For 8 point defects in crystals that contain carbon, the substitution energy and density of states near the Fermi level were calculated with PBE, using VASP, and are collected in the table.

| crystal | crystal structure | defect | substitution energy (eV) | DOS within 0.4 eV of the Fermi level (states/eV per atom) |
|---|---|---|---|---|
| SnC | P3m1 | B-doped, cell of 24 atoms | -1.284 | 0.10 |
| HfC | rock salt | Ti-doped, cell of 32 atoms | 0.608 | 0.14 |
| Si4Ge3C | Amm2 | Al-doped, cell of 32 atoms | -1.034 | 0.15 |
| Hf2TiC3 | P-3m1 | Nb-doped, cell of 24 atoms | 0.041 | 0.18 |
| Hf3TaC2N2 | R-3m | Ti-doped, cell of 32 atoms | 0.233 | 0.30 |
| ZrTa6C7 | R-3m | N-doped, cell of 42 atoms | -1.256 | 0.31 |
| GePb2C | R3m | N-doped, cell of 28 atoms | -1.141 | 0.35 |
| V2AlC | P6_3/mmc | Nb-doped, cell of 32 atoms | 0.239 | 0.56 |

Of the listed crystals, Nb-doped V2AlC has the highest density of states near the Fermi level, at 0.56 states/eV per atom, and B-doped SnC the lowest, at 0.10 states/eV per atom. No clear relation between the substitution energy and the density of states near the Fermi level is seen in this table.